Here are 8 films with (11-20) faces that contain iodine, and for each one we've got the surface energy, ionisation energy, band gap and electron affinity, computed with PBEsol using Quantum ESPRESSO.

| crystal | crystal structure | film | surface energy (J/m²) | ionisation energy (eV) | band gap (eV) | electron affinity (eV) |
|---|---|---|---|---|---|---|
| Ca2IN(11-20) | R-3m | 5.6 Å | 0.74 | 3.207 | 0.6 | 2.6 |
| BaSrI2F2(11-20) | R-3m | 8.5 Å | 0.06 | 5.653 | 3.3 | 2.4 |
| BaSrPI(11-20) | R3m | 4.6 Å | 0.51 | 3.279 | 1.4 | 1.9 |
| Mg2AsI(11-20) | P3m1 | 4.1 Å | 0.40 | 5.098 | 1.3 | 3.8 |
| Cd2PI(11-20) | P3m1 | 8.7 Å | 0.25 | 5.291 | 1.3 | 4.0 |
| MgZnPI(11-20) | P3m1 | 8.5 Å | 0.30 | 5.589 | 1.6 | 4.0 |
| Sr2IN(11-20) | R-3m | 4.0 Å | 0.37 | 2.921 | 1.1 | 1.8 |
| Hg2AsI(11-20) | R3m | 6.8 Å | 0.10 | 5.525 | 1.6 | 3.9 |

Roughly speaking, crystals with a larger band gap tend to have a higher ionisation energy too. One exception is BaSrPI(11-20) against Cd2PI(11-20): BaSrPI(11-20) has the larger band gap (1.4 eV versus 1.3 eV), but its ionisation energy is lower, 3.279 eV versus 5.291 eV. Of all the crystals listed, BaSrI2F2(11-20) comes out with the largest band gap, 3.3 eV, while Ca2IN(11-20) has the smallest, 0.6 eV.